**Calculated density and volume per atom for crystals that contain nitrogen**

This table covers 10 crystals that contain nitrogen. It gives their density and volume per atom, calculated with PET-OMAD-S. The program was UPET 0.3.1. Mean atomic mass comes from the chemical formula alone, not from the calculations.

| crystal | density (g/cm³) | volume per atom (Å³) | mean atomic mass (u) |
|---|---|---|---|
| VW4N5 (P-6m2) | 14.535 | 9.78 | 85.6 |
| HfTi2MoN2 (Imm2) | 8.633 | 12.76 | 66.4 |
| Sc2AlInN4 (Pmm2) | 5.495 | 10.87 | 36.0 |
| Ga3AlN4 (Pmc2_1) | 5.439 | 11.15 | 36.5 |
| MgZr2N3Cl (P4/mmm) | 4.992 | 13.51 | 40.6 |
| Al5GaIn2As6N2 (Cm) | 4.607 | 20.54 | 57.0 |
| YAl5N6 (P-3m1) | 4.604 | 9.25 | 25.7 |
| Y3Si6N11 (P4bm) | 4.129 | 11.85 | 29.5 |
| Al5InPN5 (P3m1) | 3.874 | 12.53 | 29.2 |
| Al5BN6 (R3) | 3.308 | 9.61 | 19.1 |

The density is highest for VW4N5, 14.535 g/cm³, and lowest for Al5BN6, 3.308 g/cm³. There is a positive tendency. Where the density is higher, the mean atomic mass is mostly higher too. Not every pair fits. For Sc2AlInN4 the density is 5.495 g/cm³ and the mean atomic mass is 36.0 u. For Al5GaIn2As6N2 they are 4.607 g/cm³ and 57.0 u. The mean atomic mass of Sc2AlInN4 is lower, although its density is higher. Why is Al5GaIn2As6N2 less dense than Sc2AlInN4 despite its heavier atoms? The volume per atom of Al5GaIn2As6N2 is 20.54 Å³. For Sc2AlInN4 it is 10.87 Å³. Density equals mean atomic mass divided by volume per atom, and the volume difference outweighs the mass difference. Crystals that contain aluminium: 6 entries, mean density 4.554 g/cm³. All others: mean density 8.072 g/cm³.